The elastic constant C33 and elastic constant C11 in this table were calculated for 12 crystals that contain zirconium with MACE-MPA-0. The calculations were run in MACE 0.3.16. Whether each of these crystals can actually be made is not decided by such calculations, and some exist only on paper.

```
crystal,structure,C33 (GPa),C11 (GPa)
CaZrB4C4,P4/m,258,557.2
ZrHfN2,P4/mmm,508,418.9
Zr2HfNbN4,R3m,392,413.9
ZrAlCN,R3m,421,379.3
Zr2HfNb2O10,R-3m,316,377.4
ZrHfRuN3,P-3m1,295,368.8
Li2ZrN2,P-3m1,240,330.9
Zr8Al2C3N3,P-3m1,283,325.3
Ba3ZrHf2O9,P-3m1,270,276.5
Zr2CoAuSn2,R3m,199,194.7
ZrHgS3,R-3c,85,121.6
Zr3Si3N8,P-6,221,107.1
```

Taken as a whole, the table shows a tendency for the elastic constant C11 to be higher in crystals whose elastic constant C33 is higher. Zr2HfNb2O10 goes against this trend. Its elastic constant C33 is higher than that of CaZrB4C4, 316 GPa against 258 GPa. Yet its elastic constant C11 is lower, 377.4 GPa against 557.2 GPa. Likewise, Ba3ZrHf2O9 has a higher elastic constant C33 than Li2ZrN2 (270 GPa and 240 GPa), and yet the elastic constant C11 of Ba3ZrHf2O9, 276.5 GPa, is lower than that of Li2ZrN2, 330.9 GPa. CaZrB4C4 shows the highest elastic constant C11 in the table (557.2 GPa), while the lowest belongs to Zr3Si3N8 (107.1 GPa). The 3 crystals that contain carbon have a mean elastic constant C11 of 420.6 GPa, and the others one of 290.0 GPa.